The electron affinity, ionisation energy and band gap of 9 single layers were computed at the WC level with GPAW. The table below gives the results. The crystal structures had been relaxed with rev-vdW-DF2 before these calculations.

| crystal | electron affinity (eV) | ionisation energy (eV) | band gap (eV) |
|---|---|---|---|
| As3H5O10 | 4.369 | 7.74 | 3.37 |
| CdMoTeO6 | 4.955 | 7.95 | 2.99 |
| GaSe | 3.711 | 5.64 | 1.93 |
| WSe2 | 3.430 | 5.07 | 1.64 |
| Ge2SeS | 3.454 | 4.69 | 1.23 |
| WTe2 | 3.650 | 4.76 | 1.11 |
| MoTe2 | 3.842 | 4.94 | 1.09 |
| GeSe | 3.543 | 4.62 | 1.08 |
| SnBiSbTe4 | 4.410 | 5.06 | 0.65 |

The ionisation energy was highest for CdMoTeO6, with 7.95 eV, and lowest for GeSe, with 4.62 eV. A larger band gap tended to go with a higher ionisation energy. Ge2SeS and SnBiSbTe4 went against this tendency. Ge2SeS had the larger band gap (1.23 eV against 0.65 eV), yet its ionisation energy (4.69 eV) was lower than that of SnBiSbTe4 (5.06 eV).